### Calculated gap between filled and empty levels and maximum atomic spin moment across point defects in crystals that contain tantalum

The table lists the gap between filled and empty levels and maximum atomic spin moment of 15 point defects in crystals that contain tantalum, which we calculate with r2SCAN in the unnamed code. The crystal structures stem from an earlier PBEsol relaxation.

```json
[
  {"crystal": "Ta3NbO10", "crystal structure": "Amm2", "defect": "As-doped, cell of 28 atoms", "gap between filled and empty levels (eV)": 1.34, "max. spin moment of an atom (μB)": 0.388},
  {"crystal": "MgTa2O6", "crystal structure": "Pmn2_1", "defect": "Ta vacancy, cell of 35 atoms", "gap between filled and empty levels (eV)": 0.73, "max. spin moment of an atom (μB)": 0.907},
  {"crystal": "KNaTa2O6", "crystal structure": "P4/mmm", "defect": "N-doped, cell of 40 atoms", "gap between filled and empty levels (eV)": 1.01, "max. spin moment of an atom (μB)": 0.594},
  {"crystal": "LiTa2AgO6", "crystal structure": "R3", "defect": "Sn-doped, cell of 40 atoms", "gap between filled and empty levels (eV)": 0.00, "max. spin moment of an atom (μB)": 0.157},
  {"crystal": "MgTiTa2O8", "crystal structure": "P2", "defect": "Ru-doped, cell of 24 atoms", "gap between filled and empty levels (eV)": 1.15, "max. spin moment of an atom (μB)": 1.497},
  {"crystal": "TaSbO5", "crystal structure": "Pm", "defect": "N-doped, cell of 28 atoms", "gap between filled and empty levels (eV)": 2.05, "max. spin moment of an atom (μB)": 0.726},
  {"crystal": "TaAlO4", "crystal structure": "C2/m", "defect": "P-doped, cell of 36 atoms", "gap between filled and empty levels (eV)": 1.44, "max. spin moment of an atom (μB)": 0.375},
  {"crystal": "SrTaNO2", "crystal structure": "C2/m", "defect": "Ta vacancy (site 2 of 3), cell of 39 atoms", "gap between filled and empty levels (eV)": 0.00, "max. spin moment of an atom (μB)": 0.889},
  {"crystal": "Ta2O5", "crystal structure": "Cmmm", "defect": "5% N, +0.8% biaxial strain in the (001) plane", "gap between filled and empty levels (eV)": 1.70, "max. spin moment of an atom (μB)": 0.577},
  {"crystal": "TaVAl2O8", "crystal structure": "Cm", "defect": "Al vacancy (site 1 of 2), cell of 35 atoms", "gap between filled and empty levels (eV)": 0.41, "max. spin moment of an atom (μB)": 0.616},
  {"crystal": "K2TaSbO6", "crystal structure": "Fm-3m", "defect": "middle pair of N dopants, cell of 40 atoms", "gap between filled and empty levels (eV)": 0.81, "max. spin moment of an atom (μB)": 1.277},
  {"crystal": "Ba2LaTaO6", "crystal structure": "R-3", "defect": "Sn-doped, cell of 40 atoms", "gap between filled and empty levels (eV)": 0.00, "max. spin moment of an atom (μB)": 0.114},
  {"crystal": "Y2TaNbO8", "crystal structure": "C2", "defect": "middle pair of N dopants, cell of 24 atoms", "gap between filled and empty levels (eV)": 0.90, "max. spin moment of an atom (μB)": 1.254},
  {"crystal": "Ta3VO10", "crystal structure": "Pm", "defect": "10% N", "gap between filled and empty levels (eV)": 0.00, "max. spin moment of an atom (μB)": 0.700},
  {"crystal": "Li5TaO5", "crystal structure": "C2/m", "defect": "Ta interstitial, cell of 34 atoms", "gap between filled and empty levels (eV)": 0.19, "max. spin moment of an atom (μB)": 0.197}
]
```

The table places Ru-doped MgTiTa2O8 at the top in maximum atomic spin moment, with 1.497 μB, and Sn-doped Ba2LaTaO6 at the bottom, with 0.114 μB. In this table, the gap between filled and empty levels and the maximum atomic spin moment show no clear relation.